Density of states near the Fermi level and maximum atomic spin moment of point defects in crystals that contain manganese

Below are calculated values of the density of states near the Fermi level and maximum atomic spin moment for 12 point defects in crystals that contain manganese. The method throughout was LDA, run in SIESTA. The geometries used here come from an earlier relaxation with PBEsol.

| crystal | crystal structure | defect | DOS within 0.4 eV of the Fermi level (states/eV per atom) | max. spin moment of an atom (μB) |
|---|---|---|---|---|
| Mn3Fe3Co2 | P-4m2 | 16.7% Ni | 1.286 | 2.5 |
| MnGaNi | P6_3/mmc | Cu-doped, cell of 36 atoms | 0.680 | 3.1 |
| MnNiP | P-62m | 11.1% Pt | 0.673 | 2.4 |
| MnZn | CsCl type | 25% Ni | 0.642 | 2.7 |
| MnAlGe | P4/nmm | 25% Co | 0.581 | 1.4 |
| CaMg14Mn | Amm2 | C interstitial, cell of 33 atoms | 0.511 | 3.8 |
| MnPtSb | P4_2/mmc | 12.5% Cu | 0.508 | 4.0 |
| MnGa4 | Im-3m | Sn-doped, cell of 30 atoms | 0.447 | 1.1 |
| MnCuO2 | C2/m | Mg-doped, cell of 36 atoms | 0.385 | 3.6 |
| LiMnAs | P4/nmm | As vacancy, cell of 23 atoms | 0.341 | 3.5 |
| MnB2 | P6/mmm | Cr-doped, cell of 24 atoms | 0.341 | 2.0 |
| ScMnO3 | P6_3cm | Zr-doped, cell of 30 atoms | 0.243 | 3.4 |

Maximum atomic spin moment runs from 1.1 μB for Sn-doped MnGa4 up to 4.0 μB for MnPtSb with 12.5% Cu. Sorting by density of states near the Fermi level does not bring the maximum atomic spin moment into any recognisable order here.